This table gives calculated values of the change in volume per atom and substitution energy for 7 point defects in crystals that contain tellurium. The calculations used PBEsol and were carried out in VASP.

| crystal | crystal structure | defect | change in volume (%) | substitution energy (eV) |
|---|---|---|---|---|
| AlGaAg2Te4 | I-4 | Ge-doped, cell of 32 atoms | 0.9 | 1.49 |
| PtTeSe | P3m1 | As-doped, cell of 27 atoms | -0.7 | 0.13 |
| Cd2TeSe | P3m1 | Cl-doped, cell of 36 atoms | 1.2 | 0.33 |
| Sn2TeS3 | R-3m | Cl-doped, cell of 24 atoms | -1.7 | -1.19 |
| Cd2HgTe2Se | P3m1 | Bi-doped, cell of 24 atoms | 2.0 | 2.02 |
| CoTe2 | Pnnm | Cd-doped, cell of 24 atoms | 5.1 | 1.29 |
| PtTeS | P3m1 | Bi-doped, cell of 27 atoms | 0.8 | -0.04 |

The values of the substitution energy span the interval between -1.19 eV, found for Cl-doped Sn2TeS3, and 2.02 eV, found for Bi-doped Cd2HgTe2Se. A larger change in volume per atom is, for the most part, accompanied by a higher substitution energy. Cl-doped Cd2TeSe and Ge-doped AlGaAg2Te4 do not follow the tendency. The change in volume per atom is 1.2 % for Cl-doped Cd2TeSe and 0.9 % for Ge-doped AlGaAg2Te4, so larger for Cl-doped Cd2TeSe, while the substitution energy of Cl-doped Cd2TeSe (0.33 eV) is lower than that of Ge-doped AlGaAg2Te4 (1.49 eV).